## Worked example: gap between filled and empty levels and change in volume per atom of point defects in crystals that contain lanthanum

The table below lists the gap between filled and empty levels and change in volume per atom of 9 point defects in crystals that contain lanthanum, all calculated with r2SCAN in the unnamed plane-wave code.

```
crystal    crystal structure                      defect  gap between filled and empty levels (eV)  change in volume (%)
La3Au3Bi4              I-43d  Ge-doped, cell of 40 atoms                                     0.000                 -0.79
LaGaS2O                 Pbcm  Cl-doped, cell of 40 atoms                                     0.000                  2.34
LaGaSe2O              Pca2_1  Zn-doped, cell of 40 atoms                                     0.000                 -0.56
LaYO3                  P-3m1  Sr-doped, cell of 30 atoms                                     0.000                  1.16
LiLa2FeO6                R-3  Zr-doped, cell of 40 atoms                                     0.069                  0.20
LaAlO3                  R-3c                      25% Ru                                     0.314                  3.91
RbLaS2                  R-3m   P-doped, cell of 28 atoms                                     0.577                  0.69
LaTaO4                Cmc2_1                    12.5% Se                                     2.270                 12.93
LaCO                    C2/m   Y-doped, cell of 24 atoms                                     3.358                 -2.35
```

Knowing the gap between filled and empty levels of a crystal in this table tells us little about its change in volume per atom.